Table of maximum atomic spin moments for crystals that contain manganese

This entry covers 9 crystals that contain manganese. Their maximum atomic spin moments were calculated with r2SCAN, using VASP. The geometries used here come from an earlier relaxation with PBE+U. Unlike the other columns, the mean atomic mass follows directly from the formula.

| crystal | max. spin moment of an atom (μB) | mean atomic mass (u) |
|---|---|---|
| Sr3CaMn2O8 (P4mm) | 2.8 | 39 |
| MnAg2O3 (Cmc2_1) | 3.0 | 53 |
| Mn3NF12 (Im-3m) | 3.7 | 25 |
| Mn4FeNiO8 (P1) | 4.3 | 33 |
| MnFe2As2O10 (Fddd) | 4.5 | 32 |
| ZrMn9O15 (Cm) | 4.6 | 33 |
| BaMnP2O7 (P-1) | 4.6 | 33 |
| Ba2Mn3F10 (C2/m) | 4.6 | 42 |
| TaMnF7 (P2_1/m) | 4.7 | 41 |

Of all entries, TaMnF7 shows the largest maximum atomic spin moment (4.7 μB). The smallest maximum atomic spin moment belongs to Sr3CaMn2O8 (2.8 μB). No clear link between maximum atomic spin moment and mean atomic mass appears here.